## The density of states near the Fermi level and work function of films that contain germanium from calculation

The table lists the density of states near the Fermi level and work function of 12 films that contain germanium. All values were calculated with r2SCAN in GPAW. Each crystal structure was first relaxed with PBE. The present values were calculated afterwards.

| crystal | crystal structure | film | DOS within 0.2 eV of the Fermi level (states/eV per atom) | work function (eV) |
|---|---|---|---|---|
| CeCu2Ge2(100) | I4/mmm | 4.2 Å | 1.711 | 4.0 |
| LaPd2Ge2(100) | I4/mmm | 6.6 Å | 0.843 | 4.0 |
| Pt2W5Si5Ge3(100) | – | 8 Å, Pt at the surface | 0.688 | 4.8 |
| Rh3Ge2Sb(100) | – | 9 Å, Sb at the surface | 0.667 | 4.5 |
| TiNbGe2(010) | Cmmm | 9.5 Å | 0.618 | 3.8 |
| Mo5Ge2C3(11-20) | – | 7 Å, Ge at the surface | 0.608 | 4.7 |
| Ta2NbGe6(001) | C222 | 20.4 Å | 0.534 | 4.5 |
| Si4GePb(11-20) | P3m1 | 4.1 Å | 0.514 | 4.7 |
| Pt2Ge3Pb(100) | – | 12 Å, Pb at the surface | 0.507 | 4.2 |
| Y2AlGe2Sn(100) | – | 10 Å, Y at the surface | 0.415 | 3.1 |
| WGe2(101) | I4/mmm | 9.3 Å | 0.382 | 4.9 |
| Ni4Si3Ge(001) | – | 11 Å, Ge at the surface | 0.368 | 4.6 |

No clear tendency links the density of states near the Fermi level to the work function here. TiNbGe2(010) and Mo5Ge2C3(11-20) have nearly the same density of states near the Fermi level, 0.618 states/eV per atom and 0.608 states/eV per atom. Their work functions differ clearly, 3.8 eV against 4.7 eV. CeCu2Ge2(100) has the highest density of states near the Fermi level of the table, 1.711 states/eV per atom. Ni4Si3Ge(001) has the lowest, 0.368 states/eV per atom.